### Crystals of space group P-4m2 that contain phosphorus: band gap and lattice parameter a

The table lists the band gap and lattice parameter a of 9 crystals of space group P-4m2 that contain phosphorus. All values were calculated with PBE in SIESTA.

| crystal | band gap (eV) | a (Å) |
|---|---|---|
| Ga2PN | 0.0 | 3.58 |
| RbBaInP2 | 0.0 | 5.11 |
| GaBP2 | 0.4 | 3.53 |
| RbSrInP2 | 0.4 | 4.89 |
| RbCaInP2 | 0.8 | 4.70 |
| RbMgInP2 | 0.8 | 4.44 |
| GaInP2 | 0.8 | 4.07 |
| Ga3AsP2 | 1.0 | 3.98 |
| Al2AsP | 1.3 | 3.99 |

The band gap does not follow the lattice parameter a in any clear way here.